# Computed volume per atom and density for crystals that contain selenium

This table lists the volume per atom and density of 15 crystals that contain selenium, calculated with PET-OMat-S in UPET 0.3.1. No calculation is needed for the mean atomic mass, since the formula fixes it.

| crystal | structure | mean atomic mass (u) | volume per atom (Å³) | density (g/cm³) |
|---|---|---|---|---|
| NbTl6AsSe8 | P-43m | 126.62 | 32.54 | 6.46 |
| Cd3TeSeS | Cm | 95.98 | 30.56 | 5.22 |
| Pb4TeSeS2 | Cmmm | 137.44 | 30.02 | 7.60 |
| Ta2Se8I | I422 | 101.87 | 28.41 | 5.95 |
| Zn2Pb2SeS3 | P3m1 | 90.04 | 27.88 | 5.36 |
| Mg6TeSeS4 | P3 | 40.05 | 25.32 | 2.63 |
| Mg2Pb3SeS4 | Imm2 | 87.74 | 24.24 | 6.01 |
| Mg2TeSe | P4/mmm | 63.80 | 23.93 | 4.43 |
| Nb4GaSe8 | F-43m | 82.55 | 22.69 | 6.04 |
| Cu2SiSe3 | Cc | 65.35 | 21.28 | 5.10 |
| Mg4Se3S | Pm-3m | 45.77 | 20.16 | 3.77 |
| Li4SeS3 | P3m1 | 25.36 | 17.14 | 2.46 |
| Cu3Se2 | P4mm | 69.72 | 17.01 | 6.80 |
| FeSe2 | Pnnm | 71.26 | 16.59 | 7.13 |
| WSeO6 | P2_1 | 44.85 | 13.59 | 5.48 |

Crystals with a larger volume per atom tend to have a higher mean atomic mass as well. Not every pair fits. The volume per atom of Mg6TeSeS4 is larger than that of FeSe2 (25.32 Å³ against 16.59 Å³), and still the mean atomic mass of Mg6TeSeS4 is lower (40.05 u against 71.26 u).

Among these, NbTl6AsSe8 has the largest volume per atom (32.54 Å³) and WSeO6 has the smallest volume per atom (13.59 Å³). For the 4 crystals that contain tellurium, the mean volume per atom comes to 27.46 Å³. The remaining crystals average 21.96 Å³.